Exercise: comparing band gaps across crystals that contain phosphorus

Here are 15 crystals that contain phosphorus together with their band gaps. These values are calculated, not measured: the method is HSE06, and the program is Quantum ESPRESSO. The atomic positions and cell shapes were taken from a relaxation with r2SCAN. One column is different: the mean atomic mass is simply taken from the formula of each crystal.

| crystal | structure | band gap (eV) | mean atomic mass (u) |
|---|---|---|---|
| Ca2AuP | Heusler | 0.652 | 77.0 |
| RbCdP | P4/nmm | 1.094 | 76.3 |
| HgP4 | P2_1/c | 1.247 | 64.9 |
| Ag5PS4Cl2 | Amm2 | 2.544 | 64.1 |
| CdP4 | P2_1/c | 1.012 | 47.3 |
| NaSrP | P4/nmm | 0.869 | 47.2 |
| NaZnP | P4/nmm | 1.652 | 39.8 |
| ZnP4 | P2_1/c | 0.716 | 37.9 |
| K5PS4Cl2 | Amm2 | 3.823 | 35.5 |
| LiZnP | half-Heusler | 1.940 | 34.4 |
| CaSiP2 | I-42d | 2.078 | 32.5 |
| CaMgSi2P4 | I-4 | 2.002 | 30.6 |
| P3N5 | Imm2 | 4.172 | 20.4 |
| AlPO4 | I-4 | 7.593 | 20.3 |
| BPO4 | I-4 | 9.448 | 17.6 |

Here the two properties run against each other: where the band gap is larger, the mean atomic mass is usually lower. Compare HgP4 and ZnP4. HgP4 has the larger band gap, 1.247 eV against 0.716 eV. But its mean atomic mass, 64.9 u, is higher than the 37.9 u of ZnP4. A simple case is ZnP4 0.716 eV, CdP4 1.012 eV, HgP4 1.247 eV. Moving down the group, the band gap increases at every step. The largest band gap in the table belongs to BPO4 (9.448 eV). The smallest belongs to Ca2AuP (0.652 eV).

Whether every crystal here can actually be made is not something these calculations show. Some of them are known only on paper.